### Computed density of states near the Fermi level and density of crystals of space group P-6m2 that contain ruthenium

I ran r2SCAN calculations in the unnamed code for 15 crystals of space group P-6m2 that contain ruthenium, and the table gives the density of states near the Fermi level and density that came out of them. Unlike the other columns, the mean atomic mass follows from the formula alone.

| crystal | mean atomic mass (u) | DOS within 0.2 eV of the Fermi level (states/eV per atom) | density (g/cm³) |
|---|---|---|---|
| TiPdRu2Si2 | 68.77 | 0.9 | 8.26 |
| ZrNbRuC | 74.30 | 0.6 | 8.44 |
| Ru2Mo3N5 | 56.00 | 0.6 | 9.07 |
| Fe7Ru | 61.50 | 1.1 | 9.84 |
| Pd2Ru2SiGe | 85.95 | 0.7 | 10.28 |
| RuMoGe | 89.88 | 0.3 | 10.30 |
| Ta2VRu2N5 | 68.50 | 0.6 | 11.16 |
| TiRuWC | 86.20 | 0.5 | 11.34 |
| Ru3Mo | 99.79 | 0.9 | 11.82 |
| Ru5Mo | 100.22 | 0.9 | 12.02 |
| Ru9Mo | 100.56 | 0.8 | 12.19 |
| PtRu9 | 110.47 | 0.8 | 13.41 |
| PtRu5 | 116.74 | 0.9 | 14.03 |
| PtRu3 | 124.57 | 0.8 | 14.81 |
| Pt3Ru3W2 | 157.02 | 0.6 | 17.91 |

A higher density usually goes with a higher mean atomic mass here. Ru2Mo3N5 and TiPdRu2Si2 go against this: with 9.07 g/cm³ against 8.26 g/cm³, Ru2Mo3N5 has the higher density, while its mean atomic mass (56.00 u) is lower than that of TiPdRu2Si2 (68.77 u). TiPdRu2Si2 is the less dense of the two although its atoms are heavier. The reason is that they take up more room, 13.82 Å³ per atom against 10.25 Å³ for Ru2Mo3N5. A further exception is Fe7Ru. Its density is higher than that of ZrNbRuC (9.84 g/cm³ against 8.44 g/cm³), yet its mean atomic mass is lower (61.50 u against 74.30 u). I find ZrNbRuC less dense than Fe7Ru even though its atoms are heavier. Each atom occupies 14.61 Å³, against 10.38 Å³ in Fe7Ru, and this outweighs the extra mass. The highest density in the table belongs to Pt3Ru3W2, at 17.91 g/cm³, and the lowest to TiPdRu2Si2, at 8.26 g/cm³.